Results on band gaps for crystals of space group P3m1 that contain oxygen

Calculations with VASP 6.6.1 at the mBJ level have now been completed for 8 crystals of space group P3m1 that contain oxygen, and the table gives their band gaps. The crystal structures used here had been relaxed beforehand with PBE. The column of mean atomic masses follows from each formula and needs no calculation.

```
crystal    band gap (eV)  mean atomic mass (u)
CuBiO2               1.0                    76
Zn3CdO4              1.8                    47
Zn5CdO6              1.7                    45
MgZn7O8              2.7                    38
KNa2Nb3O9            3.2                    34
MgNiO2               4.1                    29
ZnBeO2               2.4                    27
MgBeO2               5.9                    16
```

Crystals with a larger band gap mostly have a lower mean atomic mass, though not in every case. Against this trend, KNa2Nb3O9 has a larger band gap than ZnBeO2 (3.2 eV and 2.4 eV), but its mean atomic mass of 34 u is higher than the 27 u of ZnBeO2. The largest band gap in the table belongs to MgBeO2, at 5.9 eV, and the smallest to CuBiO2, at 1.0 eV.